## Crystals that contain silicon: formation energy and volume per atom

The table lists the formation energy and volume per atom of 11 crystals that contain silicon, calculated with LDA in GPAW 26.7.0. Unlike the other columns, the mean atomic mass follows directly from the formula.

| crystal | structure | formation energy (eV/atom) | mean atomic mass (u) | volume per atom (Å³) |
|---|---|---|---|---|
| CdSiBi2 | P-4m2 | 0.2760 | 139.61 | 26.26 |
| Si5C | P3m1 | 0.2781 | 25.41 | 16.29 |
| ZrTiSi2 | P2_1/m | -0.9071 | 48.82 | 15.63 |
| Pt3Si7 | Im-3m | -0.2367 | 78.18 | 15.47 |
| Ti3NbSi2Ge2 | Pmmm | -0.5111 | 54.74 | 14.83 |
| Mo6SiGe | F4_132 | -0.3027 | 84.55 | 14.25 |
| HfWSiC | R3m | -0.3783 | 100.61 | 13.72 |
| Ti5TaSi2C4 | P-3m1 | -0.9066 | 43.71 | 11.68 |
| NiSi | Pnma | -0.6032 | 43.39 | 11.56 |
| MgSiN2 | Pna2_1 | -1.4715 | 20.10 | 10.43 |
| ZrSiO4 | I4_1md | -3.2652 | 30.55 | 10.00 |

For CdSiBi2 the volume per atom is 26.26 Å³, the largest volume per atom listed. For ZrSiO4 it is 10.00 Å³, the smallest volume per atom listed. In most cases, the formation energy is higher where the volume per atom is larger. Compare ZrTiSi2 and HfWSiC: volume per atom 15.63 Å³ against 13.72 Å³, formation energy -0.9071 eV/atom against -0.3783 eV/atom. Despite the larger volume per atom, ZrTiSi2 has the lower formation energy.